The table below lists 10 single layers together with their band gap and mean nearest-neighbour distance, all of which were calculated with PBEsol in CP2K.

```
crystal    band gap (eV)  mean nearest-neighbour distance (Å)
VMoSeS3            0.000                               2.3712
HfPtSe4            0.166                               2.5677
Sn2SeS3            1.007                               2.6344
MnPS3              0.000                               2.1489
BaSnO2             0.305                               2.3731
V2SeS3             0.000                               2.3606
Bi3SbS6            0.818                               2.7367
NbSe2              0.000                               2.6009
TiSnSe2S2          0.000                               2.5299
Bi3SbSe6           0.691                               2.8724
```

If we order the crystals by mean nearest-neighbour distance, we see that those with a larger mean nearest-neighbour distance mostly also have a larger band gap, though not in every case. A counterexample is provided by NbSe2, whose mean nearest-neighbour distance of 2.6009 Å is larger than the 2.3731 Å of BaSnO2, while its band gap (0.000 eV) is nevertheless smaller than the 0.305 eV of BaSnO2.